### Poisson's ratio and volume per atom across a set of crystals of three elements

For this report, 14 crystals of three elements were studied. Their Poisson's ratio and volume per atom, as calculated with MACE-MPA-0 in MACE 0.3.16, are shown in the table.

| crystal | structure | Poisson's ratio | volume per atom (Å³) |
|---|---|---|---|
| Si3GeO8 | Cmmm | 0.2162 | 8.5 |
| Zn2SiO4 | Pbam | 0.3446 | 9.5 |
| Ti4Co7Si6 | Im-3m | 0.2364 | 12.2 |
| CoNiRu2 | P3m1 | 0.2712 | 12.6 |
| Fe2NiPt | P2/m | 0.3417 | 12.9 |
| ZrVMn | Imma | 0.3737 | 15.4 |
| RuMoSi | half-Heusler | 0.3486 | 16.6 |
| BaLi9Co2 | P6/mmm | 0.2576 | 19.4 |
| KCuO | P4/mmm | 0.2535 | 20.6 |
| NaGaSi | P4/nmm | 0.2602 | 20.9 |
| ScPtSb | half-Heusler | 0.3084 | 21.6 |
| Zr5Se3S | Cm | 0.2944 | 22.0 |
| Mg3TeSe2 | Cmc2_1 | 0.3326 | 29.3 |
| Rb2PtBr6 | Fm-3m | 0.2723 | 35.8 |

Looking at the Poisson's ratio, the two ends of the range are ZrVMn with 0.3737 and Si3GeO8 with 0.2162. No clear tendency links the Poisson's ratio to the volume per atom in these results. A mean Poisson's ratio of 0.2551 is found for the 3 crystals that contain cobalt, while the other crystals have a mean of 0.3042. With 0.2712 and 0.2723, CoNiRu2 and Rb2PtBr6 are very close in Poisson's ratio. Their volume per atom, however, is 12.6 Å³ for CoNiRu2 and 35.8 Å³ for Rb2PtBr6.